### A table of mean nearest-neighbour distance and energy above the bulk for single layers that contain bromine

This table collects calculated mean nearest-neighbour distance and energy above the bulk for 11 single layers that contain bromine, obtained with PBE+D3(BJ) in VASP 6.6.1.

```
crystal,mean nearest-neighbour distance (Å),energy above the bulk (J/m²)
InSb2Se4Br,2.710,0.467
Y2BBr2N,2.192,0.254
CdBr2,2.803,0.202
Zn2PBr,2.366,0.301
ZrBr,2.768,0.346
CdIBr,2.884,0.215
ScVAs2Br2,2.502,0.414
HfTiAs2Br2,2.595,0.424
Bi2Sb2As3Br3,2.689,0.211
ZrHf2TiBr4N4,2.273,0.264
TaPtAs2Br2,2.592,0.438
```

Comparing the mean nearest-neighbour distance with the energy above the bulk across the table reveals no clear pattern.